All 19 crystals that contain zirconium in the table were calculated in UPET with PET-OMat-S, and the shear modulus, longitudinal speed of sound and transverse speed of sound given are the resulting values.

```
crystal       structure  shear modulus (GPa)  longitudinal speed of sound (km/s)  transverse speed of sound (km/s)
Zr2Ti2VN5           R3m                138.9                                 8.3                               4.7
Zr3VB4               Pm                141.3                                 7.8                               4.8
BaZrAl2O6        P4/mmm                114.5                                 7.6                               4.4
ZrV3Si4              Pm                 85.5                                 7.3                               4.1
ZrCrN2              P-6                 96.6                                 7.1                               3.9
Zr2HfN3        P6_3/mmc                140.3                                 6.7                               3.9
ZrHfCrN3           P3m1                136.0                                 6.5                               3.8
ZrTi3Si2Ge2          Pm                 72.5                                 6.4                               3.6
Zr2NbNiSi4           Pm                 66.1                                 6.3                               3.4
Zr2Hf3N5           R-3m                133.1                                 6.2                               3.5
ZrCu2Si2         I4/mmm                 70.4                                 6.1                               3.3
ZrTaSi2          Pmc2_1                100.4                                 6.0                               3.5
ZrHfTi4V2Si8       Cmmm                 47.2                                 6.0                               3.0
ZrHf2TaN4          Cmmm                117.6                                 5.9                               3.1
ZrIrMo2Si4           Pm                 72.9                                 5.9                               3.0
ZrTiTa2Si4         Pmmm                 48.8                                 5.2                               2.5
ZrTiW2Si4          Pmm2                 48.9                                 5.2                               2.5
Zr4Co4BiSb3       P-43m                 77.8                                 5.1                               3.0
ScZr5GaTe2         Amm2                 48.5                                 4.9                               2.6
```

The longitudinal speed of sound ranges from 4.9 km/s for ScZr5GaTe2 up to 8.3 km/s for Zr2Ti2VN5. There is a general tendency here: where the transverse speed of sound is higher, the longitudinal speed of sound is usually higher as well. Comparing ZrHf2TaN4 and ZrHfTi4V2Si8 shows an exception. The transverse speed of sound is higher for ZrHf2TaN4 (3.1 km/s) than for ZrHfTi4V2Si8 (3.0 km/s). The longitudinal speed of sound, however, is lower for ZrHf2TaN4 (5.9 km/s) than for ZrHfTi4V2Si8 (6.0 km/s).